All values in the table were calculated with r2SCAN using VASP. They cover the outward shift of the neighbours, defect formation energy and density of states near the Fermi level of 7 point defects in crystals that contain antimony.

| crystal | crystal structure | defect | mean outward shift of neighbours (Å) | defect formation energy (eV) | DOS within 0.4 eV of the Fermi level (states/eV per atom) |
|---|---|---|---|---|---|
| SrCuSb | P6_3/mmc | Sb vacancy, cell of 23 atoms | 0.060 | 4.0 | 0.242 |
| ThSbTe | P4/nmm | Te-on-Th antisite, cell of 24 atoms | 0.083 | 3.8 | 0.400 |
| CaCuSb | P6_3/mmc | Ca vacancy, cell of 23 atoms | -0.022 | 3.4 | 0.329 |
| CaGa2Sb2 | R-3m | Ca vacancy, cell of 34 atoms | -0.035 | 2.6 | 0.148 |
| PtSb2 | Pa-3 | Sb-on-Pt antisite, cell of 24 atoms | 0.178 | 1.6 | 0.242 |
| GaSb | I-4m2 | Sb-on-Ga antisite, cell of 32 atoms | 0.118 | 0.2 | 0.382 |
| GeSb2Te4 | R-3m | Te-on-Sb antisite, cell of 28 atoms | 0.047 | -0.1 | 0.412 |

There is no clear relation between outward shift of the neighbours and density of states near the Fermi level in this table. The largest outward shift of the neighbours belongs to the Sb-on-Pt antisite in PtSb2 and the smallest outward shift of the neighbours to the Ca vacancy in CaGa2Sb2. The defects are neutral, and their energies are for atoms exchanged with the pure elements.